Calculated density and volume per atom of crystals with the cubic perovskite structure that contain fluorine

We compute the density and volume per atom of 13 crystals with the cubic perovskite structure that contain fluorine with PBE, using VASP, and collect the results in the table below. Unlike the other columns, the mean atomic mass is not a calculated result. It follows from the formula alone.

| crystal | density (g/cm³) | mean atomic mass (u) | volume per atom (Å³) |
|---|---|---|---|
| LiBeF3 | 2.7 | 14.6 | 8.87 |
| KFeF3 | 3.5 | 30.4 | 14.38 |
| CuGeF3 | 4.7 | 38.6 | 13.63 |
| NaHgF3 | 4.9 | 56.1 | 19.05 |
| NaBeF3 | 3.3 | 17.8 | 9.03 |
| BeHF3 | 2.7 | 13.4 | 8.16 |
| KMgF3 | 3.0 | 24.1 | 13.21 |
| CrInF3 | 4.9 | 44.8 | 15.22 |
| KSbF3 | 3.5 | 43.6 | 20.38 |
| NaYbF3 | 6.0 | 50.6 | 13.97 |
| YHfF3 | 6.3 | 64.9 | 17.09 |
| LaNbF3 | 5.8 | 57.8 | 16.42 |
| AgHgF3 | 6.6 | 73.1 | 18.47 |

The largest volume per atom belongs to KSbF3 (20.38 Å³) and the smallest volume per atom to BeHF3 (8.16 Å³). The volume per atom and the mean atomic mass follow a common trend: where the volume per atom is larger, the mean atomic mass is usually higher too.

Compared with LaNbF3, KSbF3 has a larger volume per atom (20.38 Å³ against 16.42 Å³), yet a lower mean atomic mass (43.6 u against 57.8 u), contrary to the trend. We split the table into the 3 crystals that contain beryllium and the others. Their mean volume per atom is 8.69 Å³ and 16.18 Å³, respectively.